# Shear modulus, transverse speed of sound and lattice parameter a of crystals of space group Pm-3m that contain chlorine

The table covers 6 crystals of space group Pm-3m that contain chlorine. Each row gives the shear modulus, transverse speed of sound and lattice parameter a as calculated with PBEsol in CP2K.

| crystal | shear modulus (GPa) | transverse speed of sound (km/s) | a (Å) |
|---|---|---|---|
| Rb3AgCl4 | 10 | 1.69 | 6.3197 |
| Mg3PCl3 | 37 | 3.87 | 5.1986 |
| K4I3Cl | 7 | 1.53 | 6.9027 |
| RbAg3Cl4 | 10 | 1.48 | 5.7626 |
| K4ICl3 | 9 | 1.92 | 6.5280 |
| Sr3PCl3 | 23 | 2.75 | 5.9757 |

The lattice parameter a and the shear modulus tend to move in opposite directions in this table. Sr3PCl3 and RbAg3Cl4 go against this: the lattice parameter a of Sr3PCl3 is larger (5.9757 Å against 5.7626 Å), yet its shear modulus is higher (23 GPa against 10 GPa). The lattice parameter a ranges from 5.1986 Å for Mg3PCl3 up to 6.9027 Å for K4I3Cl.